The table lists the Young's modulus and Grüneisen parameter of 10 crystals that contain lanthanum, calculated with PBEsol in VASP.

| crystal | Young's modulus (GPa) | Grüneisen parameter at 300 K |
|---|---|---|
| La4BiSb3 (Pm-3m) | 75.94 | 1.5 |
| LaY (P4/mmm) | 51.63 | 0.7 |
| LaCuO2 (R-3m) | 74.61 | 0.4 |
| LaSc3As4 (Pm-3m) | 122.41 | 1.6 |
| LaYNb2O8 (C2) | 160.74 | 1.6 |
| La4PTe3 (Pm-3m) | 81.90 | 1.8 |
| SrLa (P4/mmm) | 23.40 | 0.7 |
| LaIn3 (Cu3Au type) | 83.09 | 1.9 |
| La2BiSb (P4/mmm) | 75.41 | 1.5 |
| LaAlGe (I4_1md) | 129.45 | 1.6 |

Of all entries, LaIn3 has the largest Grüneisen parameter, at 1.9, and LaCuO2 the smallest, at 0.4. On the whole, entries whose Young's modulus is higher also show a larger Grüneisen parameter. Despite a Young's modulus of 160.74 GPa, higher than the 83.09 GPa of LaIn3, LaYNb2O8 has a Grüneisen parameter of 1.6, which is smaller than the 1.9 of LaIn3. LaCuO2 and La2BiSb have nearly the same Young's modulus (74.61 GPa and 75.41 GPa) but clearly different Grüneisen parameters (0.4 and 1.5).